### Band gap, electron affinity and ionisation energy for a set of films that contain arsenic

For 12 films that contain arsenic we calculated the band gap, electron affinity and ionisation energy with HSEsol, using VASP, and collected the results in the table below. Before these calculations, all structures had been relaxed with PBEsol.

```
crystal            crystal structure                    film  band gap (eV)  electron affinity (eV)  ionisation energy (eV)
In4AsPN2(100)                      –  8 Å, As at the surface            1.6                   4.181                    5.78
In2AsN(110)                        –   9 Å, N at the surface            0.2                   5.132                    5.31
AlBSbAs(11-20)                   R3m                   3.8 Å            1.9                   3.823                    5.76
CdGeAs2(110)                       –  8 Å, As at the surface            1.1                   4.288                    5.42
GaB2As3(110)                  Cmc2_1                  16.1 Å            1.4                   3.794                    5.16
AlIn2Sb2As(11-20)               P3m1                   6.6 Å            0.7                   4.568                    5.30
Ga3SbAs2(11-20)                 P3m1                   8.3 Å            1.4                   3.863                    5.26
AlGa2SbAs2(010)                 Imm2                  10.3 Å            1.1                   4.147                    5.22
In3As2P(11-20)                  P3m1                   4.3 Å            2.2                   3.414                    5.62
As3P(10-11)                     R-3m                   5.4 Å            0.5                   3.914                    4.42
Al3SbAs2(010)                   Imm2                  12.4 Å            1.1                   4.216                    5.32
Al5As2P3(100)                   Imm2                   3.9 Å            2.8                   3.580                    6.40
```

As a rule, the ionisation energy is higher where the band gap is larger. This is a tendency, not a strict law. Compare GaB2As3(110) with In2AsN(110). Although GaB2As3(110) has the larger band gap (1.4 eV, against 0.2 eV), its ionisation energy of 5.16 eV is lower than the 5.31 eV of In2AsN(110).